### Maximum atomic spin moments of crystals that contain manganese, calculated values

For 10 crystals that contain manganese, the maximum atomic spin moments listed here were obtained from calculations with LDA, carried out in Quantum ESPRESSO 7.5. The values of mean atomic mass are taken from the formula of each crystal and were not calculated.

| crystal | structure | mean atomic mass (u) | max. spin moment of an atom (μB) |
|---|---|---|---|
| MnBi | NiAs type | 132.0 | 3.22 |
| BaMnSO2 | P4/mmm | 51.3 | 2.24 |
| SrMnSO2 | P4/mmm | 41.3 | 2.13 |
| MnO | I-4m2 | 35.5 | 3.31 |
| MnNi2Cu | Cmmm | 59.0 | 2.61 |
| Cs2MnS2 | Ibam | 77.0 | 3.89 |
| La2Mn3AuSi4 | P-4m2 | 75.2 | 1.75 |
| MnPt | CsCl type | 125.0 | 3.42 |
| MnTe | NiAs type | 91.3 | 1.77 |
| MnNi3 | Cu3Au type | 57.8 | 2.72 |

The values of the mean atomic mass and those of the maximum atomic spin moment vary independently of one another, as far as this table shows. Of the crystals in the table, Cs2MnS2 has the largest maximum atomic spin moment, at 3.89 μB, and La2Mn3AuSi4 the smallest, at 1.75 μB.

The present calculations say nothing about whether each of these crystals can be made, and a number of them remain hypothetical.